**Results for crystals of space group P2/m: mean nearest-neighbour distance and formation energy**

Calculated mean nearest-neighbour distance and formation energy for 16 crystals of space group P2/m are tabulated here. Method: PBE, program: SIESTA.

| crystal | mean nearest-neighbour distance (Å) | formation energy (eV/atom) |
|---|---|---|
| ScCrMo2 | 2.6769 | 0.23 |
| Mg5Zn | 2.9731 | 0.00 |
| TiVW2 | 2.6719 | -0.03 |
| CoNi3Sn4 | 2.5873 | -0.08 |
| CoNiRu2Si8 | 2.3428 | -0.33 |
| BaLuAl4Ge4 | 2.6659 | -0.36 |
| CoIr2RuSi8 | 2.3789 | -0.37 |
| SrLuAl4Ge4 | 2.6515 | -0.38 |
| Co2NiPbO4 | 1.9689 | -0.79 |
| Cd2FeAgO4 | 2.1578 | -0.85 |
| Li2HfNiS4 | 2.4258 | -1.16 |
| GaCd4CuO6 | 2.2246 | -1.17 |
| HfTiTaNbN4 | 2.2008 | -1.57 |
| Mg2ZnGeO4 | 2.1700 | -1.86 |
| HfW3O8 | 2.0013 | -2.18 |
| LuScF6 | 2.1580 | -4.17 |

The mean nearest-neighbour distance is largest for Mg5Zn and smallest for Co2NiPbO4, at 2.9731 Å and 1.9689 Å. The mean nearest-neighbour distance and the formation energy tend to rise together, with some exceptions. HfTiTaNbN4 and Co2NiPbO4 run against this: HfTiTaNbN4 has the larger mean nearest-neighbour distance (2.2008 Å against 1.9689 Å), yet its formation energy is lower, -1.57 eV/atom against -0.79 eV/atom. The mean nearest-neighbour distance of Mg2ZnGeO4 is 2.1700 Å, that of LuScF6 is 2.1580 Å, nearly the same. The formation energy is -1.86 eV/atom for Mg2ZnGeO4 but -4.17 eV/atom for LuScF6.